The following table holds calculated surface energy, density of states near the Fermi level and work function for 9 films with (100) faces that contain arsenic. Quantum ESPRESSO was used with LDA for all of them.

\begin{tabular}{lrrrrr}
\hline
crystal & crystal structure & film & surface energy (J/m²) & DOS within 0.2 eV of the Fermi level (states/eV per atom) & work function (eV) \\
\hline
Nb2AsP(100) & Imm2 & 5.0 Å & 2.83 & 0.8 & 4.8 \\
CrCoAs(100) & P4/nmm & 3.5 Å & 2.00 & 1.1 & 5.0 \\
NbAs2(100) & C2/m & 8.1 Å & 1.73 & 0.5 & 4.8 \\
ZrHfAs4(100) & Pmn2\_1 & 5.5 Å & 1.57 & 0.4 & 4.8 \\
InPt2As(100) & Pmn2\_1 & 5.5 Å & 1.38 & 0.5 & 5.0 \\
InPd2As(100) & Pmn2\_1 & 5.3 Å & 1.29 & 0.4 & 4.7 \\
LaPd2As2(100) & I4/mmm & 10.6 Å & 1.29 & 0.4 & 4.2 \\
YVAs4(100) & Pmn2\_1 & 7.1 Å & 1.04 & 0.6 & 4.4 \\
Al2GaAsN2(100) & I-4m2 & 10.1 Å & 0.93 & 0.1 & 3.9 \\
\hline
\end{tabular}

The density of states near the Fermi level and the surface energy tend to rise together. There may be exceptions. Not every pair follows the trend. For YVAs4(100), the density of states near the Fermi level is 0.6 states/eV per atom and the surface energy is 1.04 J/m². For ZrHfAs4(100), they are 0.4 states/eV per atom and 1.57 J/m². So YVAs4(100) has the higher density of states near the Fermi level but the lower surface energy. CrCoAs(100) has the highest density of states near the Fermi level, with 1.1 states/eV per atom. Al2GaAsN2(100) has the lowest, with 0.1 states/eV per atom.